# Values of bulk modulus and elastic constant C13 for crystals that contain molybdenum

We calculated bulk modulus and elastic constant C13 for 15 crystals that contain molybdenum. The method was PET-OMat-S and the program was UPET 0.3.1. The results are collected in the table below. Keep in mind that the mean atomic mass is fixed by the formula. It is not an outcome of the calculations.

```json
[
  {"crystal": "Li4MoO4", "structure": "I4/m", "bulk modulus (GPa)": 74.12, "C13 (GPa)": 54, "mean atomic mass (u)": 20.86},
  {"crystal": "MoPb2", "structure": "P6_222", "bulk modulus (GPa)": 92.31, "C13 (GPa)": 83, "mean atomic mass (u)": 170.12},
  {"crystal": "NbAl10Mo", "structure": "P312", "bulk modulus (GPa)": 110.47, "C13 (GPa)": 62, "mean atomic mass (u)": 38.22},
  {"crystal": "Ti3Cu2Mo", "structure": "P-3m1", "bulk modulus (GPa)": 138.18, "C13 (GPa)": 93, "mean atomic mass (u)": 61.11},
  {"crystal": "Ta2CrMoN4", "structure": "P3m1", "bulk modulus (GPa)": 212.08, "C13 (GPa)": 183, "mean atomic mass (u)": 70.73},
  {"crystal": "Nb5WMo4", "structure": "P4/mmm", "bulk modulus (GPa)": 214.55, "C13 (GPa)": 154, "mean atomic mass (u)": 103.22},
  {"crystal": "TaMoN2", "structure": "P3m1", "bulk modulus (GPa)": 243.73, "C13 (GPa)": 210, "mean atomic mass (u)": 76.23},
  {"crystal": "TaVMoC2", "structure": "R3m", "bulk modulus (GPa)": 255.76, "C13 (GPa)": 179, "mean atomic mass (u)": 70.37},
  {"crystal": "ZrMoCN", "structure": "P3m1", "bulk modulus (GPa)": 260.60, "C13 (GPa)": 156, "mean atomic mass (u)": 53.30},
  {"crystal": "Nb2Ru9Mo", "structure": "P4/mmm", "bulk modulus (GPa)": 262.07, "C13 (GPa)": 211, "mean atomic mass (u)": 99.28},
  {"crystal": "Ti3Mo2C2N3", "structure": "R3m", "bulk modulus (GPa)": 269.53, "C13 (GPa)": 201, "mean atomic mass (u)": 40.15},
  {"crystal": "ZrMoN2", "structure": "P4/mmm", "bulk modulus (GPa)": 272.13, "C13 (GPa)": 130, "mean atomic mass (u)": 53.80},
  {"crystal": "Ti4MoCN4", "structure": "R3m", "bulk modulus (GPa)": 272.69, "C13 (GPa)": 185, "mean atomic mass (u)": 35.55},
  {"crystal": "W3MoN4", "structure": "P3m1", "bulk modulus (GPa)": 288.49, "C13 (GPa)": 197, "mean atomic mass (u)": 87.94},
  {"crystal": "W5Mo2N7", "structure": "P-6m2", "bulk modulus (GPa)": 354.56, "C13 (GPa)": 258, "mean atomic mass (u)": 86.37}
]
```

- For most crystals here, the elastic constant C13 and the bulk modulus change in the same direction. A higher elastic constant C13 usually comes with a higher bulk modulus.
- TaMoN2 and ZrMoN2 go against this tendency. TaMoN2 has the higher elastic constant C13 of the two (210 GPa and 130 GPa), but its bulk modulus of 243.73 GPa is lower than that of ZrMoN2, which is 272.13 GPa.
- It helps to look at a subset. Among the crystals, 8 contain nitrogen. Their mean elastic constant C13 is 190 GPa, against 119 GPa for the remaining ones.